## Memo on Fermi velocity, formation energy and lattice parameter a of crystals of space group P-3m1 that contain palladium

I ran PBE calculations in GPAW 26.7.0 for 8 crystals of space group P-3m1 that contain palladium and collected their Fermi velocity, formation energy and lattice parameter a in the table below.

| crystal | mean Fermi velocity (×10⁵ m/s) | formation energy (eV/atom) | a (Å) |
|---|---|---|---|
| Al2CuPd | 8.494 | -0.3208 | 3.77 |
| PdPtTe2 | 5.612 | -0.2946 | 4.23 |
| NiPd | 1.996 | 0.0840 | 2.68 |
| CoPd | 3.724 | 0.0487 | 2.69 |
| NiPdBi2 | 6.405 | -0.1644 | 4.24 |
| PdPtS2 | 3.543 | -0.1005 | 3.66 |
| AgPdSn2 | 9.429 | -0.2429 | 4.24 |
| NiPdSn2 | 7.081 | -0.3713 | 4.05 |

The Fermi velocity ranges from 1.996 ×10⁵ m/s for NiPd to 9.429 ×10⁵ m/s for AgPdSn2. In general, a higher Fermi velocity goes with a lower formation energy in this set, with some exceptions. An example against the trend: AgPdSn2 has a higher Fermi velocity than NiPdSn2, 9.429 ×10⁵ m/s compared with 7.081 ×10⁵ m/s, and still a higher formation energy, -0.2429 eV/atom compared with -0.3713 eV/atom.